**Computed values of maximum zone-centre phonon frequency without LO shift, volume per atom and minimum optical phonon frequency for crystals of space group F-43m**

The table below lists the maximum zone-centre phonon frequency without LO shift, volume per atom and minimum optical phonon frequency of 8 crystals of space group F-43m, as calculated with PET-MAD-S 1.6 in UPET 0.3.1. The column for mean atomic mass follows from the formula of each crystal and does not depend on the calculations.

| crystal | max. phonon at Γ, no LO shift (cm⁻¹) | mean atomic mass (u) | volume per atom (Å³) | min. optical phonon at Γ (cm⁻¹) |
|---|---|---|---|---|
| InBH4S | 2359.61 | 23.1 | 9.91 | 129.83 |
| Zn2AlAg | 213.17 | 66.4 | 15.54 | 92.56 |
| AlCd2Ag | 164.16 | 89.9 | 19.22 | 67.95 |
| KZn2Ga | 206.25 | 59.9 | 21.53 | 54.90 |
| LiIn2Cd | 198.82 | 87.2 | 22.35 | 73.32 |
| CsRbLiInCl6 | 289.53 | 55.3 | 26.90 | 28.86 |
| Al5AgTe8 | 320.28 | 90.3 | 28.32 | 53.32 |
| CsLiMoSe4 | 370.86 | 78.8 | 46.54 | -39.36 |

As a rule, those crystals whose minimum optical phonon frequency is higher have a volume per atom that is smaller. Not every pair follows the trend. LiIn2Cd, whose minimum optical phonon frequency is higher than that of AlCd2Ag (73.32 cm⁻¹ versus 67.95 cm⁻¹), has a volume per atom of 22.35 Å³, which is larger than the 19.22 Å³ found for AlCd2Ag. Those 3 crystals in the table that contain lithium average 31.93 Å³ in volume per atom, while the others average 18.90 Å³.

A phonon frequency shown as negative in the table is in fact imaginary, and the occurrence of such a frequency means that this form of the structure is not stable.